The table lists the maximum gap near the Fermi level and change in volume per atom of 12 selenium-doped crystals that contain oxygen. All values were calculated with r2SCAN in the unnamed code.

| crystal | crystal structure | defect | max. gap near the Fermi level (eV) | change in volume (%) |
|---|---|---|---|---|
| Ca2Ta2O7 | Fd-3m | Se-doped, cell of 44 atoms | 2.077 | 3.500 |
| MgZn3O4 | P3m1 | Se-doped, cell of 32 atoms | 0.843 | 4.691 |
| Sr2TaAlO6 | Fm-3m | Se-doped, cell of 40 atoms | 3.632 | 6.846 |
| Y2O3 | P-3m1 | Se-doped, cell of 45 atoms | 4.025 | 3.624 |
| BaCu2O2 | I4_1/amd | Se-doped, cell of 30 atoms | 1.694 | 3.889 |
| CaMoO4 | I4_1/a | Se-doped, cell of 24 atoms | 2.217 | 8.928 |
| WO3 | P4/nmm | Se-doped, cell of 32 atoms | 1.716 | -4.797 |
| CaSiO3 | cubic perovskite | Se-doped, cell of 40 atoms | 3.145 | 6.393 |
| SiO2 | P3_221 | Se-doped, cell of 27 atoms | 4.748 | 7.839 |
| CaSnO3 | R-3 | Se-doped, cell of 40 atoms | 2.900 | 3.519 |
| NbGaO4 | C2/m | Se-doped, cell of 36 atoms | 2.323 | 3.873 |
| SnO2 | P4_2/mnm | Se-doped, cell of 24 atoms | 0.834 | 6.035 |

Of all crystals in the table, Se-doped SiO2 has the largest maximum gap near the Fermi level, at 4.748 eV. The smallest maximum gap near the Fermi level belongs to Se-doped SnO2, at 0.834 eV. For these crystals, the maximum gap near the Fermi level and the change in volume per atom appear unrelated. The maximum gap near the Fermi level of Se-doped BaCu2O2 is 1.694 eV, and that of Se-doped WO3 is 1.716 eV. These are close. The change in volume per atom is not: 3.889 % for Se-doped BaCu2O2, -4.797 % for Se-doped WO3.